**Calculated shear modulus, formation energy, band gap and bulk modulus for crystals of space group Pm that contain germanium**

This table holds shear modulus, formation energy, band gap and bulk modulus for 7 crystals of space group Pm that contain germanium, each obtained from PBEsol calculations run in the unnamed code.

```
crystal        shear modulus (GPa)  formation energy (eV/atom)  band gap (eV)  bulk modulus (GPa)
CoNi3Si2Ge2                     74                       -0.48          0.000                 177
Pt4Si3Ge                        69                       -0.67          0.000                 186
NiPdSiGe                        66                       -0.51          0.000                 162
Ni4Si3Ge                        84                       -0.53          0.000                 176
SiGeSn4N8                       42                       -0.02          0.825                 126
Li4Cd2SiGeO8                    37                       -2.02          2.651                  83
Li4MgZnSiGeO8                   46                       -2.28          3.771                  92
```

Where the band gap is larger, the bulk modulus is usually lower. Li4MgZnSiGeO8 and Li4Cd2SiGeO8 go against this: Li4MgZnSiGeO8 has the larger band gap (3.771 eV against 2.651 eV), yet its bulk modulus is higher, 92 GPa against 83 GPa. Mean bulk modulus: 172 GPa for the 3 entries that contain nickel, 122 GPa for the rest. The bulk modulus is highest for Pt4Si3Ge at 186 GPa and lowest for Li4Cd2SiGeO8 at 83 GPa.